**Crystals of three elements: mean nearest-neighbour distance and density**

This entry collects mean nearest-neighbour distance and density of 17 crystals of three elements. We calculated everything with LDA, using the unnamed code. The mean atomic mass doesn't depend on the calculations at all. It follows from the formula.

| crystal | structure | mean nearest-neighbour distance (Å) | mean atomic mass (u) | density (g/cm³) |
|---|---|---|---|---|
| Al2InP3 | P3m1 | 2.3728 | 43.62 | 3.36 |
| CrMoO6 | P42_12 | 1.7256 | 30.49 | 4.09 |
| AgNO3 | R-3c | 1.4717 | 33.97 | 4.77 |
| GaAlN2 | P3m1 | 1.8930 | 31.18 | 4.86 |
| WSnO5 | I4mm | 1.8429 | 54.65 | 4.99 |
| NaCoO2 | R-3m | 1.9954 | 28.48 | 5.33 |
| Co2RuSi6 | P-3m1 | 2.2712 | 43.05 | 5.52 |
| ZnCdSe2 | P3m1 | 2.4613 | 83.93 | 5.75 |
| In2PN | R3m | 2.2453 | 68.66 | 5.82 |
| HfSeS | P6_3mc | 2.5668 | 96.51 | 7.34 |
| VMoN2 | P6_3/mmc | 2.0811 | 43.73 | 8.08 |
| MnFe3Ge8 | C222 | 2.4646 | 66.96 | 8.30 |
| In2CoCu | P4/mmm | 2.6658 | 88.03 | 9.82 |
| Co2Ni2Pd | I4mm | 2.4276 | 68.33 | 10.34 |
| AgAuSb | P4/nmm | 2.7632 | 142.20 | 10.89 |
| Ta4GeC3 | P-43m | 2.1280 | 104.06 | 11.09 |
| CoNiPt4 | P4/nmm | 2.5722 | 149.66 | 18.69 |

AgAuSb comes out with the largest mean nearest-neighbour distance, 2.7632 Å. The smallest mean nearest-neighbour distance belongs to AgNO3, at 1.4717 Å. Roughly speaking, mean nearest-neighbour distance follows mean atomic mass: a higher mean atomic mass mostly goes with a larger mean nearest-neighbour distance. Ta4GeC3 and MnFe3Ge8 don't fit this. The mean atomic mass of Ta4GeC3 is higher (104.06 u vs. 66.96 u), but its mean nearest-neighbour distance of 2.1280 Å is smaller than the 2.4646 Å of MnFe3Ge8.